**Sheets that contain chlorine: mean nearest-neighbour distance and band gap**

For 10 sheets that contain chlorine, the table gives the mean nearest-neighbour distance and band gap as calculated with PBE+D3(BJ) in GPAW.

| crystal | form | mean nearest-neighbour distance (Å) | band gap (eV) |
|---|---|---|---|
| AgBiAsCl | 2 layers | 2.70 | 0.0 |
| Sb2I3Cl3 | 2 layers | 2.82 | 1.8 |
| TiPbCl6 | 2 layers | 2.42 | 2.0 |
| CaHgCl4 | single layer | 2.72 | 2.8 |
| MnZnPCl | single layer | 2.36 | 0.0 |
| Zn2NCl | 2 layers | 2.06 | 0.0 |
| BeCl2 | 4 layers | 2.25 | 5.8 |
| MgCdBr2Cl2 | 3 layers | 2.60 | 3.4 |
| NiBrCl | 2 layers | 2.45 | 0.5 |
| CuCl | 2 layers | 2.17 | 2.4 |

The band gap and the mean nearest-neighbour distance show no clear relation in this table. Of all the crystals listed, Sb2I3Cl3 has the largest mean nearest-neighbour distance (2.82 Å) and Zn2NCl the smallest (2.06 Å).